### Point defects in crystals that contain aluminium: maximum gap near the Fermi level and distance to the site's neighbours

The table lists the maximum gap near the Fermi level and distance to the site's neighbours of 11 point defects in crystals that contain aluminium. All values were calculated with PBEsol in VASP.

| crystal | crystal structure | defect | max. gap near the Fermi level (eV) | mean distance to neighbours (Å) |
|---|---|---|---|---|
| Sc2AlIn3N6 | P3m1 | Ti-doped, cell of 36 atoms | 0.73 | 2.154 |
| Al2GaInAs3P | Amm2 | Hg-doped, cell of 32 atoms | 0.38 | 2.581 |
| AlGaInSb3 | Imm2 | 6.67% Ge | 0.21 | 2.534 |
| Al4Ga2As3P3 | Pm | S-doped, cell of 24 atoms | 1.21 | 2.445 |
| Al2CdSe4 | I4_1/amd | Ag-doped, cell of 28 atoms | 1.28 | 2.559 |
| Cs2NaAlCl6 | Fm-3m | Ag-doped, cell of 40 atoms | 3.28 | 2.723 |
| Al3GaO6 | R3 | 8.33% Sn | 3.21 | 2.171 |
| Sc3Al2GaN6 | Cm | 5.56% O | 1.86 | 2.040 |
| AlN | Cmc2_1 | 6.25% Cd, +3% biaxial strain in the (10-10) plane | 3.20 | 2.187 |
| AlGaO3 | R32 | 8.33% F | 3.21 | 2.124 |
| AlBAs2 | I2_12_12_1 | Te-doped, cell of 32 atoms | 0.60 | 2.333 |

In this table the maximum gap near the Fermi level and the distance to the site's neighbours show no clear relation.